17 crystals that contain oxygen were calculated with PBE in the unnamed plane-wave code. The table gives their volume per atom and density. The mean atomic mass is not a calculated result. It follows from the formula.

| crystal | structure | volume per atom (Å³) | density (g/cm³) | mean atomic mass (u) |
|---|---|---|---|---|
| SnBi2O4 | spinel | 18.5 | 7.72 | 85.81 |
| Ti3Pb2O2 | P-3m1 | 16.8 | 8.31 | 84.29 |
| TaBi3O7 | Cm | 15.3 | 9.09 | 83.63 |
| Cd2SeO | P4/mmm | 19.0 | 7.00 | 79.95 |
| In3GeO2 | P6mm | 20.1 | 6.17 | 74.85 |
| IrO2 | P4_2/mnm | 11.1 | 11.22 | 74.74 |
| CdSn2O3 | P6/mmm | 16.4 | 6.70 | 66.30 |
| CuSnO | Pmmm | 20.1 | 5.46 | 66.08 |
| Cd3Cl3O | Pm-3m | 21.9 | 4.97 | 65.65 |
| Sr3O2 | Pm-3m | 25.5 | 3.84 | 58.97 |
| Ga3O2 | P4/mmm | 20.8 | 3.85 | 48.23 |
| Ni3O | ReO3 type | 13.1 | 6.11 | 48.02 |
| CoO | zinc blende | 11.4 | 5.46 | 37.47 |
| CuCrO2 | R-3m | 11.2 | 5.46 | 36.88 |
| Mg2CdO3 | C2/m | 11.0 | 5.25 | 34.84 |
| Mg2Ti3O3 | Pm-3m | 12.4 | 4.03 | 30.03 |
| CO | CsCl type | 7.8 | 2.99 | 14.00 |

IrO2 has the highest density in the table, 11.22 g/cm³, and CO the lowest, 2.99 g/cm³. The mean atomic mass and the density tend to increase together across the table. Compare Sr3O2 with CuCrO2: mean atomic mass 58.97 u and 36.88 u, density 3.84 g/cm³ and 5.46 g/cm³. Here the higher mean atomic mass comes with the lower density. The lower density of Sr3O2 comes from the room its atoms take up. Its volume per atom is 25.5 Å³, compared with 11.2 Å³ for CuCrO2, and this more than offsets the heavier atoms. In3GeO2 and IrO2 have nearly the same mean atomic mass, 74.85 u and 74.74 u, but clearly different densities, 6.17 g/cm³ and 11.22 g/cm³.